## A table of net spin moment per atom and band gap for crystals that contain lithium

Here are 9 crystals that contain lithium, each with its net spin moment per atom and band gap as calculated with SCAN in VASP. Relaxation of the structures was done separately, with PBEsol.

```
crystal    structure  net moment per atom (μB)  band gap (eV)
Sr3LiIrO6       R-3c                     0.000          0.000
LiCrO2          C2/m                     0.000          2.731
Li2CoGeO4       P2/m                     0.375          1.400
LiFeS2O8        C2/m                     0.417          1.372
LiV2O4        spinel                     0.429          0.000
Li2VSeS         Cmm2                     0.499          0.000
LiMnPO4         Pnma                     0.714          3.031
LiMnCl3          R-3                     1.000          3.193
LiGd       CsCl type                     4.250          0.000
```

Knowing the band gap of a crystal in this table says little about its net spin moment per atom.